**Computed change in volume per atom and distance to the site's neighbours in a set of point defects in crystals that contain arsenic**

Listed here are 13 point defects in crystals that contain arsenic together with their change in volume per atom and distance to the site's neighbours. The values were computed with PET-OMAD-S in UPET.

```
crystal      crystal structure                                                               defect  change in volume (%)  mean distance to neighbours (Å)
In6AsN5                     R3                                                             16.7% Ti                 −3.82                           1.9603
AlBAs2                     R3m                                           Zn-doped, cell of 28 atoms                  2.72                           2.4475
AlGa3Sb2As2              P-4m2                                                             8.33% Zn                 −0.25                           2.4607
BaCu2As2                I4/mmm                                           Pd-doped, cell of 25 atoms                  0.40                           2.5097
AlGaAsP                   Pmm2                                                             12.5% Se                  0.83                           2.5454
Si3As4                   P-43m                                           Sn-doped, cell of 28 atoms                  1.64                           2.5820
AlAs                    Cmc2_1  Sn-doped, −1% biaxial strain in the (10-10) plane, cell of 32 atoms                  0.68                           2.5978
AlIn2As3                  Imm2                                           Hg-doped, cell of 30 atoms                  1.31                           2.6119
Ga3AgAs2Se2              P-4m2                                           Hg-doped, cell of 32 atoms                  1.09                           2.6579
Mg3Ni3As4                P-43m                                           Li-doped, cell of 30 atoms                 −0.67                           2.7349
In5As3P2                   R3m                                           Se-doped, cell of 30 atoms                  1.24                           2.7501
CdSn2As2                  R-3m                                                               25% Mg                 −0.32                           2.8473
Y4ScAs5                   I4/m                                           Ca-doped, cell of 40 atoms                  1.21                           2.9205
```

The values of the distance to the site's neighbours and of the change in volume per atom appear unrelated in this table. With a distance to the site's neighbours of 2.4475 Å, Zn-doped AlBAs2 is close to AlGa3Sb2As2 with 8.33% Zn (2.4607 Å). The change in volume per atom of the two is nonetheless quite different, 2.72 % for Zn-doped AlBAs2 and −0.25 % for AlGa3Sb2As2 with 8.33% Zn. The largest change in volume per atom in the table is that of Zn-doped AlBAs2, at 2.72 %, and the smallest is that of In6AsN5 with 16.7% Ti, at −3.82 %.